**Computed minimum direct gaps for a set of crystals that contain sulfur**

For 20 crystals that contain sulfur, the minimum direct gaps listed here were obtained from calculations with HSE06, carried out in the unnamed plane-wave code. The values of mean atomic mass are taken from the formula of each crystal and were not calculated.

```json
[
  {"crystal": "Cu2ZnSnS4 (I-4)", "minimum direct gap (eV)": 1.434, "mean atomic mass (u)": 54.9},
  {"crystal": "Mg4Te3S (Cm)", "minimum direct gap (eV)": 2.717, "mean atomic mass (u)": 64.0},
  {"crystal": "SrS3 (Aea2)", "minimum direct gap (eV)": 2.129, "mean atomic mass (u)": 46.0},
  {"crystal": "TiZnCu2Se2S2 (Fmm2)", "minimum direct gap (eV)": 1.616, "mean atomic mass (u)": 57.8},
  {"crystal": "ZnS (rock salt)", "minimum direct gap (eV)": 3.408, "mean atomic mass (u)": 48.7},
  {"crystal": "Mg5SeS4 (C2/m)", "minimum direct gap (eV)": 3.509, "mean atomic mass (u)": 32.9},
  {"crystal": "Ba5SeS4 (C2/m)", "minimum direct gap (eV)": 3.163, "mean atomic mass (u)": 89.4},
  {"crystal": "Ba2HfSe2S2 (I4/mmm)", "minimum direct gap (eV)": 1.444, "mean atomic mass (u)": 96.5},
  {"crystal": "Li2GaInS4 (I-4)", "minimum direct gap (eV)": 3.690, "mean atomic mass (u)": 40.8},
  {"crystal": "Zn2Cd3Te3S2 (R3m)", "minimum direct gap (eV)": 0.799, "mean atomic mass (u)": 91.5},
  {"crystal": "Mg2InCuS4 (I-42m)", "minimum direct gap (eV)": 2.468, "mean atomic mass (u)": 44.4},
  {"crystal": "AlGaCu2SeS3 (P1)", "minimum direct gap (eV)": 2.380, "mean atomic mass (u)": 49.9},
  {"crystal": "SnS2 (Fd-3m)", "minimum direct gap (eV)": 2.265, "mean atomic mass (u)": 60.9},
  {"crystal": "AgGaS2 (P3m1)", "minimum direct gap (eV)": 2.123, "mean atomic mass (u)": 60.4},
  {"crystal": "ZnCd2Hg2S5 (Cm)", "minimum direct gap (eV)": 1.442, "mean atomic mass (u)": 85.2},
  {"crystal": "CdHgS2 (Pna2_1)", "minimum direct gap (eV)": 1.290, "mean atomic mass (u)": 94.3},
  {"crystal": "PbS2 (Fd-3m)", "minimum direct gap (eV)": 1.219, "mean atomic mass (u)": 90.4},
  {"crystal": "MgGaInS4 (R3m)", "minimum direct gap (eV)": 1.838, "mean atomic mass (u)": 48.2},
  {"crystal": "ZnAu2SnSe3S (Cm)", "minimum direct gap (eV)": 0.500, "mean atomic mass (u)": 105.9},
  {"crystal": "ZnS (P3m1)", "minimum direct gap (eV)": 3.284, "mean atomic mass (u)": 48.7}
]
```

In general, a higher mean atomic mass is accompanied by a smaller minimum direct gap, though the relation is not strict. The tendency does not hold for Ba5SeS4 and MgGaInS4. With a mean atomic mass of 89.4 u, Ba5SeS4 lies above MgGaInS4 at 48.2 u, yet the minimum direct gap of Ba5SeS4 is larger, with 3.163 eV against 1.838 eV. The mean minimum direct gap is 1.177 eV for the 3 crystals that contain cadmium, as against 2.305 eV for the rest of the table. At the upper end of the range in minimum direct gap stands Li2GaInS4, with 3.690 eV. At the lower end stands ZnAu2SnSe3S, with 0.500 eV.